# Minimum direct gaps of crystals that contain lithium: calculated values

For 6 crystals that contain lithium, the minimum direct gaps were computed at the HSE06 level with the unnamed code. The values are given in the table. All calculations used structures previously relaxed with r2SCAN. Unlike the other columns, the mean atomic mass was derived from the formula rather than calculated.

| crystal | minimum direct gap (eV) | mean atomic mass (u) |
|---|---|---|
| LiIO3 (P6_3) | 5.33 | 36.37 |
| LiTaO3 (R3c) | 5.45 | 47.18 |
| Li2PbF6 (P321) | 5.50 | 37.23 |
| Li2SnF6 (P321) | 7.97 | 27.40 |
| Li2GeF6 (P321) | 9.09 | 22.28 |
| Li2SiF6 (P321) | 11.02 | 17.33 |

A larger minimum direct gap was, as a rule, accompanied by a lower mean atomic mass. Against this tendency, the minimum direct gap of LiTaO3 (5.45 eV) exceeded that of LiIO3 (5.33 eV), while the mean atomic mass of LiTaO3, at 47.18 u, was higher than that of LiIO3, at 36.37 u. The minimum direct gap ranged from 5.33 eV for LiIO3 to 11.02 eV for Li2SiF6. Along the series Li2SiF6 11.02 eV, Li2GeF6 9.09 eV, Li2SnF6 7.97 eV, Li2PbF6 5.50 eV, in which one element was replaced by the next one down its group, the minimum direct gap fell at every step.